Crystals that contain lanthanum, calculated volume per atom and formation energy

This page collects calculated volume per atom and formation energy for 10 crystals that contain lanthanum. The calculations used PBE in CP2K 2026.2. The mean atomic mass is not a calculated result. It follows from the formula.

| crystal | volume per atom (Å³) | formation energy (eV/atom) | mean atomic mass (u) |
|---|---|---|---|
| KLaHf2O6 (Amm2) | 13.88 | -3.33 | 63.1 |
| LaYTa2O8 (P2) | 13.27 | -3.28 | 59.8 |
| CaLa2SnO6 (P2_1/c) | 14.90 | -2.74 | 53.3 |
| LaV2InO8 (I-4m2) | 14.23 | -2.43 | 40.3 |
| La3Te2S (I4/mmm) | 31.70 | -1.72 | 117.3 |
| La2Pt2SiGe (Pmm2) | 23.08 | -1.09 | 128.1 |
| La2AlPtPb2 (Imm2) | 28.24 | -0.52 | 152.4 |
| LaAg (CsCl type) | 28.45 | -0.25 | 123.4 |
| LaCu2 (P6/mmm) | 21.32 | -0.22 | 88.7 |
| LaZn2B (P6_222) | 19.24 | 0.02 | 70.1 |

La3Te2S has the largest volume per atom here (31.70 Å³). LaYTa2O8 has the smallest (13.27 Å³). On the whole, the volume per atom is larger in crystals whose mean atomic mass is higher. An example against the trend: KLaHf2O6 has a mean atomic mass of 63.1 u, CaLa2SnO6 one of 53.3 u. The volume per atom of KLaHf2O6 is 13.88 Å³, which is smaller than 14.90 Å³ for CaLa2SnO6. Another exception is LaYTa2O8 compared with LaV2InO8. The higher mean atomic mass belongs to LaYTa2O8, with 59.8 u versus 40.3 u for LaV2InO8. The volume per atom of LaYTa2O8 is still smaller, at 13.27 Å³ versus 14.23 Å³ for LaV2InO8. The 4 crystals that contain oxygen have a mean volume per atom of 14.07 Å³. The others average 25.34 Å³.

Measured volumes are usually a bit smaller than those from PBE. So densities from PBE are usually a bit too low.